### Calculated density and band gap for crystals that contain gallium

These 10 crystals that contain gallium are listed with their density and band gap, which we calculated with PBEsol in VASP.

```
crystal      structure  density (g/cm³)  band gap (eV)
AlGa7P8          P-4m2             3.93           1.40
Ga6AsP5          P-4m2             4.38           1.35
Al3Ga2Sb4As       Imm2             4.69           0.46
Al2GaIn2Sb5         Cm             5.12           0.34
Sc2AlGa3          R-3m             5.30           0.00
GaInSb2          I-42d             5.65           0.00
GaSb3N4           P3m1             5.66           0.42
BaGa2SnO6       P4/mmm             7.05           0.00
AlGa7Bi8         P-4m2             7.15           0.00
TiGaSb            Fdd2             7.37           0.00
```

A larger band gap usually comes with a lower density here, with some exceptions. Take GaSb3N4 and Sc2AlGa3: the band gap is larger for GaSb3N4 (0.42 eV against 0.00 eV), but the density is higher (5.66 g/cm³ against 5.30 g/cm³).